Table of band gap and shear modulus for crystals of space group Cm

I calculated the band gap and shear modulus of 9 crystals of space group Cm with PBEsol, using the unnamed plane-wave code, and the values are collected in the table below.

```
crystal	band gap (eV)	shear modulus (GPa)
Sc2AlGaN4	0.9	138.7
AlGaInN3	1.3	88.1
Al2GaIn3N6	0.6	72.9
Al3InB2P6	0.3	54.5
Al3InSb2AsP	0.7	31.6
In6SbAs4P	0.0	24.9
GeSn2TeSe3	0.0	15.7
In3Sn	0.0	12.2
CaCu2SnSe3S	0.4	9.8
```

Where the band gap is larger, the shear modulus is mostly higher as well. One case that goes against this is CaCu2SnSe3S and In6SbAs4P: CaCu2SnSe3S has the larger band gap of the two (0.4 eV against 0.0 eV), yet its shear modulus of 9.8 GPa is lower than the 24.9 GPa of In6SbAs4P. If I take only the 3 crystals that contain gallium, the band gap averages 0.9 eV. The others average 0.2 eV.